### Table of work function and density of states near the Fermi level for films that contain germanium

The work function and density of states near the Fermi level given here for 17 films that contain germanium are calculated values (LDA, SIESTA). Structural relaxation was carried out beforehand with PBE.

```
crystal	crystal structure	film	work function (eV)	DOS within 0.2 eV of the Fermi level (states/eV per atom)
Pt2SiGe(100)	–	8 Å, Ge at the surface	5.128	0.3
Si2GeC(11-20)	P3m1	5.2 Å	5.070	0.5
NiPtGe2(010)	P2_1/m	3.6 Å	5.037	0.5
CoPdSiGe(110)	P4mm	4.6 Å	5.001	0.9
CoNiSi3Ge(11-20)	–	8 Å, Co at the surface	4.973	0.4
NiPd2RuGe2(001)	P-4m2	13.0 Å	4.862	1.0
CoNi2PtSi6Ge2(11-20)	–	8 Å, Pt at the surface	4.851	0.2
Ti2Pt6Si3Ge(100)	–	8 Å, Ti at the surface	4.703	0.5
CoNiSiGe(001)	P2_1	4.6 Å	4.694	0.8
SiGeC(010)	C2/m	5.1 Å	4.660	0.4
MoSiGe(100)	Pmn2_1	6.8 Å	4.651	0.4
ScVGe4(110)	F222	6.6 Å	4.591	0.6
Si2Ge3Pb(100)	I-4m2	6.2 Å	4.461	0.4
YNi2Ge2(100)	I4/mmm	4.1 Å	4.420	0.7
CoNiGe2(010)	Pmc2_1	5.9 Å	4.398	0.5
TiGe2(001)	Fddd	13.2 Å	4.203	0.7
Zr2SiGe(010)	P2_1/m	5.8 Å	3.719	0.4
```

Sorting the crystals by density of states near the Fermi level does not produce any clear ordering in work function. The mean work function is 4.930 eV over the 4 entries that contain platinum and 4.593 eV over all other entries. Among the listed crystals, the work function is largest for Pt2SiGe(100) (5.128 eV) and smallest for Zr2SiGe(010) (3.719 eV).